Calculated band gap, effective hole mass and effective electron mass for crystals that contain arsenic

The table below gives the band gap, effective hole mass and effective electron mass of 8 crystals that contain arsenic, as calculated with LDA in GPAW. Before these calculations, the structures were relaxed with PBE+D3(BJ).

| crystal | band gap (eV) | hole mass (mₑ) | electron mass (mₑ) |
|---|---|---|---|
| BiAsTeSe2 (R3m) | 0.348 | 0.2 | 0.11 |
| As4Se3S3 (Cm) | 0.741 | 0.3 | 0.16 |
| AsSI (Pnma) | 1.153 | 0.5 | 0.23 |
| SbAsS2I2 (P2_1/m) | 0.828 | 0.5 | 0.26 |
| As2SeSI2 (Pmn2_1) | 1.025 | 0.6 | 0.22 |
| HfAsI (P3m1) | 1.179 | 1.0 | 0.49 |
| As2S3 (P-1) | 1.402 | 1.2 | 0.60 |
| Si3As2O9 (P6_3/m) | 4.614 | 3.1 | 1.48 |

The largest band gap in the table is found for Si3As2O9 (4.614 eV), and the smallest for BiAsTeSe2 (0.348 eV). The effective hole mass and the band gap broadly rise together: the crystals with a larger effective hole mass mostly have a larger band gap. This does not hold for As2SeSI2 and AsSI. The effective hole mass of As2SeSI2 is larger (0.6 mₑ against 0.5 mₑ), but its band gap is smaller, at 1.025 eV against 1.153 eV. Averaged over the 3 crystals that contain selenium, the band gap comes to 0.705 eV. The other crystals give a mean of 1.835 eV. As is usual for LDA, the calculated band gaps are expected to be smaller than measured ones.